### Formation energy, lattice parameter a and lattice parameter b of crystals of space group P2_1 that contain germanium

Using SevenNet with SevenNet-l3i5, we computed the formation energy, lattice parameter a and lattice parameter b of 12 crystals of space group P2_1 that contain germanium. The table gives the values. Some of these crystals exist only on paper, and calculations of this kind do not tell whether they can be made.

| crystal | formation energy (eV/atom) | a (Å) | b (Å) |
|---|---|---|---|
| Si3Ge3Sn2 | 0.0743 | 6.804 | 7.2095 |
| MnReGe2 | −0.0586 | 4.752 | 5.0782 |
| MnFeGe2 | −0.1607 | 4.674 | 4.7335 |
| CoPdGe2 | −0.2626 | 4.741 | 4.7396 |
| NiRuGe2 | −0.2903 | 4.738 | 4.9731 |
| Ni2SiGe | −0.3059 | 4.585 | 4.6205 |
| Ni4Si3Ge | −0.3685 | 6.415 | 4.5782 |
| CoNiSiGe | −0.3781 | 4.558 | 4.6027 |
| Co2SiGe | −0.4241 | 4.525 | 4.5431 |
| NiRuSiGe | −0.4514 | 4.708 | 4.6494 |
| Ru4Si3Ge | −0.5520 | 6.727 | 4.7999 |
| SiGeP2O | −0.5892 | 5.931 | 5.8719 |

The lattice parameter b was largest for Si3Ge3Sn2 (7.2095 Å) and smallest for Co2SiGe (4.5431 Å). Crystals with a larger lattice parameter a mostly had a larger lattice parameter b as well, though not in every case. The trend did not hold for Ni4Si3Ge and MnFeGe2: Ni4Si3Ge had the larger lattice parameter a (6.415 Å, against 4.674 Å for MnFeGe2), but its lattice parameter b, 4.5782 Å, was smaller than that of MnFeGe2, 4.7335 Å.